### Calculated Young's modulus, longitudinal speed of sound and transverse speed of sound of crystals of two elements

With optB86b-vdW in VASP, the Young's modulus, longitudinal speed of sound and transverse speed of sound were calculated for 7 crystals of two elements. The table collects the results. No calculation is needed for the mean atomic mass, which follows from the formula alone.

```
crystal	structure	mean atomic mass (u)	Young's modulus (GPa)	longitudinal speed of sound (km/s)	transverse speed of sound (km/s)
YN	rock salt	51.46	304	7.566	4.6
YP	rock salt	59.94	151	6.238	3.7
YAs	rock salt	81.91	133	5.222	3.1
AlRh7	Fm-3m	93.42	364	6.309	3.6
YSb	rock salt	105.33	93	4.349	2.5
HfGe	rock salt	125.56	134	4.242	2.2
YBi	rock salt	148.94	82	3.555	2.0
```

On the whole, Young's modulus follows longitudinal speed of sound: where the longitudinal speed of sound is higher, the Young's modulus tends to be higher. One exception is YN: its longitudinal speed of sound is higher than that of AlRh7 (7.566 km/s against 6.309 km/s), yet its Young's modulus is lower, at 304 GPa against 364 GPa. In the series YN 304 GPa, YP 151 GPa, YAs 133 GPa, YSb 93 GPa, YBi 82 GPa, only one element changes, moving down its group, and the Young's modulus falls step by step.